# Phosphorus-doped crystals that contain silicon and their maximum gap near the Fermi level, distance to the site's neighbours and change in volume per atom

The table below covers 15 phosphorus-doped crystals that contain silicon. The maximum gap near the Fermi level, distance to the site's neighbours and change in volume per atom in it were calculated with PBEsol, using VASP.

| crystal | crystal structure | defect | max. gap near the Fermi level (eV) | mean distance to neighbours (Å) | change in volume (%) |
|---|---|---|---|---|---|
| ZrSiC2 | R3m | P-doped, cell of 28 atoms | 1.0 | 2.3313 | 3.503 |
| Si4SnC5 | R3m | P-doped, cell of 40 atoms | 0.9 | 2.1918 | 2.852 |
| Si5SnC6 | R3 | P-doped, cell of 48 atoms | 2.1 | 2.2068 | 2.347 |
| TiSiC2 | P3m1 | P-doped, cell of 48 atoms | 0.9 | 2.2741 | 2.345 |
| SiC | P6_3mc | P-doped, −1.6% biaxial strain in the (0001) plane, cell of 32 atoms | 0.7 | 2.1364 | 1.783 |
| ZrPtSi | half-Heusler | P-doped, cell of 24 atoms | 1.4 | 2.6616 | 0.003 |
| Ti2Pt2SiGe | R3m | P-doped, cell of 24 atoms | 0.9 | 2.5251 | −0.114 |
| Si6Ge5Sn | P3m1 | P-doped, cell of 36 atoms | 0.4 | 2.4767 | −0.178 |
| SiGe | I-4m2 | P-doped, cell of 30 atoms | 0.3 | 2.3761 | −0.531 |
| Si3Ge | Cmcm | P-doped, cell of 32 atoms | 0.3 | 2.3594 | −0.667 |
| Si | P6_3/mmc | P-doped, −1.5% biaxial strain in the (0001) plane, cell of 36 atoms | 0.2 | 2.3156 | −0.704 |
| MgSiAs2 | I-42d | P-doped, cell of 32 atoms | 1.0 | 2.4117 | −0.753 |
| Si15Ge | Amm2 | P-doped, cell of 32 atoms | 0.3 | 2.3460 | −0.796 |
| Si5Ge | C2/m | P-doped, cell of 24 atoms | 0.3 | 2.3625 | −1.422 |
| Si2Ge | P-3m1 | P-doped, +1% biaxial strain in the (0001) plane, cell of 24 atoms | 0.2 | 2.3679 | −1.445 |

Among these crystals, P-doped ZrSiC2 has the largest change in volume per atom, 3.503 %, while P-doped Si2Ge has the smallest, −1.445 %. There's a tendency here. Where the change in volume per atom is larger, the maximum gap near the Fermi level is usually larger as well. Against the trend, P-doped SiC has a larger change in volume per atom than P-doped MgSiAs2, 1.783 % against −0.753 %, and a maximum gap near the Fermi level that is smaller, 0.7 eV against 1.0 eV.